Elastic constant C13 and Poisson's ratio for crystals that contain silver

Below are the elastic constant C13 and Poisson's ratio of 8 crystals that contain silver, as calculated using PET-OMat-S in UPET 0.3.1.

| crystal | structure | C13 (GPa) | Poisson's ratio |
|---|---|---|---|
| Co3Ag | P6_3/mmc | 106.3 | 0.386 |
| Ni2AgRh | P3m1 | 101.5 | 0.340 |
| NiAg | P-3m1 | 80.8 | 0.366 |
| TiAl2Ag | P4/mmm | 80.0 | 0.274 |
| AlCu2Ag | P-6m2 | 73.6 | 0.340 |
| CoAg | NiAs type | 72.2 | 0.346 |
| TiAlAg | P6_3/mmc | 62.0 | 0.282 |
| LaAgSb2 | P4/nmm | 38.8 | 0.266 |

The highest elastic constant C13 belongs to Co3Ag (106.3 GPa) and the lowest to LaAgSb2 (38.8 GPa). On the whole, crystals with a higher Poisson's ratio also have a higher elastic constant C13. Compare CoAg with TiAl2Ag: Poisson's ratio 0.346 against 0.274, elastic constant C13 72.2 GPa against 80.0 GPa. Here the higher Poisson's ratio comes with a lower elastic constant C13, contrary to the tendency.